### The electron affinity, band gap and ionisation energy of films that contain oxygen as calculated

The electron affinity, band gap and ionisation energy shown in the table for 13 films that contain oxygen are not measured but computed, using PW91 as implemented in GPAW 26.7.0. It should be kept in mind that the geometries come from a prior relaxation with PBE.

| crystal | crystal structure | film | electron affinity (eV) | band gap (eV) | ionisation energy (eV) |
|---|---|---|---|---|---|
| Al2O3(0001) | R-3c | 8.8 Å | 1.90 | 4.68 | 6.58 |
| BaWO4(001) | I4_1/a | 6.5 Å | 2.34 | 4.56 | 6.90 |
| Li2TaSbO6(11-20) | R-3 | 10.4 Å | 4.99 | 2.14 | 7.12 |
| Ta2O5(100) | Cmmm | 7.7 Å | 4.22 | 2.32 | 6.55 |
| HfO2(100) | P4_2/nmc | 21.6 Å | 2.25 | 3.75 | 6.00 |
| Y2O3(0001) | R-3c | 7.6 Å | 1.53 | 2.50 | 4.03 |
| SiO2(001) | P4_2/mnm | 6.7 Å | 4.66 | 2.33 | 6.99 |
| AlInCu2O4(11-20) | P-3m1 | 7.8 Å | 4.27 | 0.28 | 4.55 |
| NbInO4(001) | P2/c | 10.4 Å | 4.43 | 2.38 | 6.81 |
| LiBO2(110) | I-42d | 8.9 Å | 1.11 | 5.44 | 6.56 |
| MgBe3O4(010) | Cm | 7.1 Å | 1.98 | 3.86 | 5.84 |
| MgO(001) | rock salt | 4.3 Å | 2.01 | 3.32 | 5.32 |
| Ag2CO3(001) | P2_1/m | 15.0 Å | 5.35 | 0.79 | 6.14 |

A general trend links the two properties, in that a larger band gap usually comes with a smaller electron affinity. Compare BaWO4(001) with Y2O3(0001): BaWO4(001) has the larger band gap, 4.56 eV against 2.50 eV, while its electron affinity of 2.34 eV is larger than the 1.53 eV of Y2O3(0001).

Li2TaSbO6(11-20) and AlInCu2O4(11-20) also do not follow the pattern, since Li2TaSbO6(11-20) has the larger band gap of the two, 2.14 eV to 0.28 eV, while its electron affinity of 4.99 eV is larger than the 4.27 eV of AlInCu2O4(11-20). Of all the crystals in the table, Ag2CO3(001) has the largest electron affinity, at 5.35 eV, whereas LiBO2(110) has the smallest electron affinity, at 1.11 eV.